Results for crystals of space group Pm: volume per atom, density, bulk modulus and shear modulus

I have now computed volume per atom, density, bulk modulus and shear modulus for 6 crystals of space group Pm with MEAM, running LAMMPS, and the results are collected in the following table.

| crystal | volume per atom (Å³) | density (g/cm³) | bulk modulus (GPa) | shear modulus (GPa) |
|---|---|---|---|---|
| Co5Pd3 | 12.598 | 10.115 | 237 | 98.33 |
| Mn2FeCo2Ni7 | 11.265 | 8.530 | 185 | 77.70 |
| MnFeCoNi2 | 11.441 | 8.334 | 180 | 68.00 |
| Fe4CoNi | 11.553 | 8.169 | 187 | 67.71 |
| MnFe4Co3 | 11.593 | 8.149 | 173 | 65.34 |
| Ti3Al2Ni3 | 13.836 | 5.605 | 143 | 62.42 |

Co5Pd3 comes out with the highest shear modulus in the table, 98.33 GPa, while the lowest shear modulus, 62.42 GPa, belongs to Ti3Al2Ni3. I checked the ranking: every crystal holds the same place in the order of shear modulus as in the order of density.